The table lists mean nearest-neighbour distances for 15 crystals of space group R3m, calculated with r2SCAN in the unnamed code. The mean atomic mass is not a result of the calculations. It follows directly from the formula.

```
crystal     mean atomic mass (u)  mean nearest-neighbour distance (Å)
BiSb                         165                               2.9992
GaCdBiTe                     130                               2.7425
MgHgTeSe                     108                               2.6919
HfC                           95                               2.1619
Be2Pb2As3P                    86                               2.4007
ZnInPTe                       85                               2.4712
AlTlAsP                       84                               2.4839
ZnCdIN                        80                               2.4583
GeSe                          76                               2.6245
Nb3Co7Mo3                     75                               2.4697
BePbP2                        70                               2.3184
InBSbN                        65                               1.8928
Sc2Al2InN5                    33                               2.1597
Si4SnC5                       29                               1.8989
ScAl2B2N5                     19                               1.7161
```

For the mean nearest-neighbour distance, the two ends of the table are ScAl2B2N5 at 1.7161 Å and BiSb at 2.9992 Å. There is a tendency for the mean atomic mass to be higher in crystals whose mean nearest-neighbour distance is larger. GeSe and HfC go against this. The mean nearest-neighbour distance is 2.6245 Å for GeSe and 2.1619 Å for HfC, while the mean atomic mass is 76 u for GeSe and 95 u for HfC, so GeSe has the lower mean atomic mass despite its larger mean nearest-neighbour distance. The mean nearest-neighbour distance hardly differs between HfC and Sc2Al2InN5, at 2.1619 Å and 2.1597 Å, while the mean atomic mass is 95 u for HfC and 33 u for Sc2Al2InN5.